Crystals of space group P-62m, densities of states near the Fermi level

I calculated the densities of states near the Fermi level of 18 crystals of space group P-62m with PBE, using CP2K, and collected the results in the table below. All structures come from an earlier relaxation with PBEsol, and I used them as they were. The mean atomic mass follows from the chemical formula alone, so it is not a computed result.

```
crystal,DOS within 0.2 eV of the Fermi level (states/eV per atom),mean atomic mass (u)
TiCrP,0.526,43.61
Ni6Si2B,0.444,46.57
Mn2P,0.814,46.95
Ni2P,0.617,49.45
YAlCu,0.582,59.81
NbCrGe,0.563,72.51
Zr3Cu4Ge2,0.365,74.79
MnRuAs,0.412,76.98
Ru2P,0.898,77.70
Zr3Fe4Sb2,0.800,82.29
Hf3S3N2,0.179,82.46
Hf3P2S3,0.144,86.70
Hf3As2S3,0.154,97.69
TiWGe,0.880,101.45
NbMnPb,0.738,118.35
La8Te,1.388,137.65
Pt2Si,0.200,139.41
Pt2Ge,0.221,154.26
```

Across this table, the density of states near the Fermi level shows no clear dependence on the mean atomic mass.